We use VASP with PBE to calculate the density and volume per atom of 8 crystals of space group P4/mmm that contain iodine. The table shows the results. We do not calculate the mean atomic mass. We take it from the formula of each crystal.

```
crystal  density (g/cm³)  mean atomic mass (u)  volume per atom (Å³)
KNbI2                5.7                 96.45                  27.9
MgS2I3               3.9                 78.19                  33.4
NaBI4                4.3                 90.23                  35.0
Cd3I                 6.4                116.03                  29.9
GeI                  6.2                 99.77                  26.9
W2IF                12.2                128.39                  17.4
HoSiI4               2.6                116.77                  74.2
ZnH2I4               4.1                 82.14                  32.9
```

The highest density we find is that of W2IF, 12.2 g/cm³, and the lowest density is that of HoSiI4, 2.6 g/cm³. The density and the volume per atom mostly move in opposite directions: a higher density usually comes with a smaller volume per atom. NaBI4 does not follow this trend. Its density is higher than that of MgS2I3 (4.3 g/cm³ against 3.9 g/cm³), but its volume per atom is larger (35.0 Å³ against 33.4 Å³). Why is NaBI4 denser than MgS2I3 when its volume per atom is larger? Its atoms weigh 90.23 u on average, while those of MgS2I3 weigh 78.19 u. With density given by mean atomic mass over volume per atom, the heavier atoms outweigh the larger volume. PBE usually gives volumes slightly larger than measured, and so densities slightly too low.